We report here the band gaps of 10 crystals that contain oxygen, as calculated at the G0W0@PBE level in ABINIT 10.8.3. All calculations were carried out on structures relaxed beforehand with PBE. The mean atomic mass is not a calculated quantity but follows directly from the chemical formula.

| crystal | band gap (eV) | mean atomic mass (u) |
|---|---|---|
| Cu2O (Pn-3m) | 1.3 | 48 |
| ScBiO3 (P3m1) | 1.7 | 60 |
| LaNbO4 (P-4m2) | 2.2 | 49 |
| TiO2 (P4_2/mnm) | 3.1 | 27 |
| YNbO4 (Cmmm) | 3.5 | 41 |
| NaNbO3 (R3m) | 3.9 | 33 |
| Ga2O3 (P-3m1) | 3.9 | 37 |
| Li2O (Pn-3m) | 4.4 | 10 |
| Na2H2SO (Pm) | 5.3 | 16 |
| KLiH2O2 (Pm) | 5.8 | 13 |

Crystals with a higher mean atomic mass generally have a smaller band gap. This tendency is not without exceptions. Ga2O3 has a higher mean atomic mass than TiO2 (37 u against 27 u), yet its band gap is larger (3.9 eV against 3.1 eV). Values of the band gap range from 1.3 eV for Cu2O to 5.8 eV for KLiH2O2.